Volume per atom, elastic constant C12, maximum zone-centre phonon frequency without LO shift and elastic constant C13 across a set of crystals of four elements

The table lists volume per atom, elastic constant C12, maximum zone-centre phonon frequency without LO shift and elastic constant C13 for 12 crystals of four elements, all calculated with SevenNet-0 in SevenNet.

\begin{tabular}{lrrrr}
\hline
crystal & volume per atom (Å³) & C12 (GPa) & max. phonon at Γ, no LO shift (cm⁻¹) & C13 (GPa) \\
\hline
KCo2SbAs (I4mm) & 21.661 & 33.4 & 267 & 31.10 \\
Al2In4Sb5P (P3m1) & 32.444 & 33.9 & 309 & 33.35 \\
La2MnCoSi2 (P-4m2) & 20.468 & 45.6 & 364 & 57.06 \\
KLaCd2O4 (P4/mmm) & 16.838 & 88.1 & 474 & 2.91 \\
Zr2Hf2NbN5 (R3m) & 11.821 & 214.2 & 548 & 234.76 \\
YGaIn2O6 (R3) & 12.783 & 139.2 & 580 & 94.61 \\
AlMo4P2C (P-3m1) & 14.260 & 172.0 & 586 & 166.96 \\
LaAlPbO4 (I4mm) & 13.258 & 86.5 & 602 & 96.29 \\
CaHfO2F2 (R3m) & 12.472 & 109.5 & 652 & 84.65 \\
Li2NbOsO6 (R3) & 10.718 & 55.3 & 751 & 88.69 \\
LuScAl2O6 (P4/mmm) & 9.859 & 127.9 & 880 & 126.64 \\
SiPbB2O6 (R-3) & 10.729 & 83.5 & 1220 & 89.94 \\
\hline
\end{tabular}

In most cases, the elastic constant C12 is higher where the elastic constant C13 is higher. Compare La2MnCoSi2 with KLaCd2O4: La2MnCoSi2 has the higher elastic constant C13, 57.06 GPa against 2.91 GPa, and still its elastic constant C12 (45.6 GPa) is lower than that of KLaCd2O4 (88.1 GPa). Likewise, LaAlPbO4 has a higher elastic constant C13 than CaHfO2F2 (96.29 GPa vs. 84.65 GPa), and still the elastic constant C12 of LaAlPbO4, 86.5 GPa, is lower than that of CaHfO2F2, 109.5 GPa. Zr2Hf2NbN5 shows the highest elastic constant C13 here (234.76 GPa), KLaCd2O4 the lowest (2.91 GPa).

Caution: some of these crystals exist only on paper, and calculations like these cannot tell whether all of them can be made.